This table gathers calculated values of band gaps for 9 crystals that contain yttrium. The calculations used PBEsol and were run in SIESTA. Before the calculations, the structures were relaxed using PBE. The mean atomic mass comes from the formula alone and needs no calculation.

```
crystal	structure	band gap (eV)	mean atomic mass (u)
Y3TiN4	Pm-3m	0.0	46.33
LaYNi2C4	Pmm2	0.0	49.16
YHfRu2	P4/mmm	0.0	117.38
Y2AlSi2	Immm	0.0	52.19
YSc2AlN4	C2/m	0.3	32.73
YInB2N4	Cm	0.7	35.17
YScO3	P6_3/mmc	3.1	36.37
Y2SiGeO7	Cm	4.3	35.50
YHO2	Pnma	4.7	30.48
```

As a general tendency, the mean atomic mass is lower in crystals whose band gap is larger. The trend does not hold for YScO3 and YSc2AlN4. Although YScO3 has the larger band gap (3.1 eV versus 0.3 eV), its mean atomic mass of 36.37 u is higher than the 32.73 u of YSc2AlN4.